For this table I ran UPET with PET-OMAD-S+D3(BJ) on 10 crystals of space group R3 and took their density and mean nearest-neighbour distance from the output. The mean atomic mass I list is simply worked out from the formula of each crystal. Whether all these crystals can be made is not something these calculations reveal, and some of them exist only on paper.

\begin{tabular}{lrrr}
\hline
crystal & density (g/cm³) & mean atomic mass (u) & mean nearest-neighbour distance (Å) \\
\hline
Co4Si3Ge & 7.7 & 49.08 & 2.30 \\
AlGaIn2O6 & 6.5 & 42.23 & 1.97 \\
NaLiTaNbO6 & 6.0 & 39.98 & 1.96 \\
Al2GaInO6 & 5.8 & 33.45 & 1.90 \\
La3ScO6 & 5.5 & 55.77 & 2.19 \\
Sc3InO6 & 4.9 & 34.57 & 2.05 \\
AlGa5As4P2 & 4.8 & 61.44 & 2.37 \\
Al4GaInN6 & 4.7 & 31.38 & 1.91 \\
Sc2TiGeO6 & 4.4 & 30.64 & 1.99 \\
Li7SbO6 & 3.5 & 19.02 & 1.88 \\
\hline
\end{tabular}

As far as I can see, mean nearest-neighbour distance and mean atomic mass tend to rise together here. Sc3InO6 and AlGaIn2O6 don't fit the trend. Although Sc3InO6 has the larger mean nearest-neighbour distance (2.05 Å versus 1.97 Å), its mean atomic mass is lower: 34.57 u against 42.23 u. I see this again for Sc2TiGeO6 against NaLiTaNbO6. The values of 1.99 Å and 1.96 Å make Sc2TiGeO6 the one with the larger mean nearest-neighbour distance, whereas its mean atomic mass, at 30.64 u, is lower than the value for NaLiTaNbO6, 39.98 u. The spread in mean nearest-neighbour distance is set by AlGa5As4P2, at 2.37 Å, and Li7SbO6, at 1.88 Å.